# Formation energy and mean nearest-neighbour distance across crystals that contain titanium

Below you'll find formation energy and mean nearest-neighbour distance for 8 crystals that contain titanium. These are calculated values (PBEsol, run in VASP). The values for mean atomic mass follow from the formula alone and weren't calculated.

| crystal | formation energy (eV/atom) | mean atomic mass (u) | mean nearest-neighbour distance (Å) |
|---|---|---|---|
| Ba4TiNbSn2O12 (I4/mmm) | −2.7067 | 55.98 | 2.19 |
| ZrTi3Si4 (Pmm2) | −0.5969 | 43.40 | 2.60 |
| Zr3TiN2 (Pm) | −1.3899 | 58.26 | 2.18 |
| Ti3Al2Cu (P2/m) | −0.2970 | 43.52 | 2.72 |
| Ca2TiBiO6 (Fm-3m) | −2.3420 | 43.30 | 2.14 |
| Hf3Ti2NbN6 (C2/m) | −1.8289 | 67.35 | 2.17 |
| TiAl3 (C2/m) | −0.1603 | 32.20 | 2.75 |
| TiSiO4 (P6_3) | −2.9624 | 23.32 | 1.66 |

The mean nearest-neighbour distance ranges from 1.66 Å for TiSiO4 up to 2.75 Å for TiAl3. Crystals with a larger mean nearest-neighbour distance mostly have a higher formation energy as well, though not in every case. A case that breaks the pattern is Ba4TiNbSn2O12. Its mean nearest-neighbour distance is larger than that of Hf3Ti2NbN6 (2.19 Å vs. 2.17 Å), and still its formation energy is lower, −2.7067 eV/atom against −1.8289 eV/atom for Hf3Ti2NbN6. Compare Ba4TiNbSn2O12 (mean nearest-neighbour distance 2.19 Å, formation energy −2.7067 eV/atom) with Zr3TiN2 (mean nearest-neighbour distance 2.18 Å, formation energy −1.3899 eV/atom): close in the first, clearly apart in the second.